### Computed band gap and lattice parameter a of selected crystals of space group P3m1 that contain antimony

This table reports calculated band gap and lattice parameter a for 8 crystals of space group P3m1 that contain antimony. The calculations used rev-vdW-DF2 in CP2K.

```
crystal     band gap (eV)   a (Å)
InBSbN                0.0  3.6560
ScGe2SbS5             0.7  3.8278
Ga3GeSbSe7            0.0  3.8697
Al3SbAsP              0.6  4.1052
GeBi3SbSe7            0.2  4.1510
GaGe2SbTe5            0.0  4.2556
Ge2SbAsTe5            0.0  4.2667
Al5InSb6              0.5  4.4357
```

The lattice parameter a of Al5InSb6, 4.4357 Å, is the largest lattice parameter a in the set. At the other end lies InBSbN, with 3.6560 Å. Within the present data, the band gap gives no clear indication of the lattice parameter a.